This table records the outward shift of the neighbours, defect formation energy and maximum shift of a host atom calculated for 9 point defects in crystals that contain tellurium. VASP 6.6.1 was used with PBE+D3(BJ) throughout.

| crystal | crystal structure | defect | mean outward shift of neighbours (Å) | defect formation energy (eV) | max. shift of a host atom (Å) |
|---|---|---|---|---|---|
| In4Te2SeS | P3m1 | In vacancy (site 1 of 4), cell of 31 atoms | 0.249 | 2.49 | 1.240 |
| TiSnTe2S2 | P3m1 | Te vacancy (next to 3 Ti), cell of 23 atoms | 0.154 | 2.35 | 0.184 |
| Sc2Te3 | R-3m | Sc vacancy, cell of 34 atoms | −0.072 | 1.44 | 0.110 |
| Bi2Sb2Te3Se3 | C2/m | Te-on-Bi antisite, cell of 30 atoms | −0.022 | 1.31 | 0.196 |
| Rb2Te | antifluorite | Rb vacancy, cell of 23 atoms | 0.106 | 1.27 | 0.162 |
| Sb2Te3 | R-3m | Te-on-Sb antisite, −1% biaxial strain in the (0001) plane, cell of 35 atoms | 0.038 | 1.07 | 0.077 |
| BiSbTe2Se | R3m | Sb-on-Bi antisite, +2.4% biaxial strain in the (0001) plane, cell of 35 atoms | −0.048 | 0.31 | 0.080 |
| BiSb3Te4Se2 | Cm | Bi-on-Sb antisite (site 2 of 3), cell of 30 atoms | 0.052 | −0.26 | 0.081 |
| GaIn3Te2Se2 | P3m1 | Se-on-Te antisite (next to 3 In), cell of 32 atoms | −0.061 | −0.52 | 0.062 |

In most cases, a higher defect formation energy went with a larger maximum shift of a host atom. The tendency did not hold for the Te-on-Sb antisite in Sb2Te3 and the Bi-on-Sb antisite in BiSb3Te4Se2. The Te-on-Sb antisite in Sb2Te3 had a defect formation energy of 1.07 eV and a maximum shift of a host atom of 0.077 Å, while the Bi-on-Sb antisite in BiSb3Te4Se2 had −0.26 eV and 0.081 Å, so the higher defect formation energy came with the smaller maximum shift of a host atom. Of the crystals in the table, the In vacancy in In4Te2SeS had the largest maximum shift of a host atom, at 1.240 Å, and the Se-on-Te antisite in GaIn3Te2Se2 the smallest, at 0.062 Å.

Energies of the defects, all neutral, were given for atoms exchanged with the pure elements.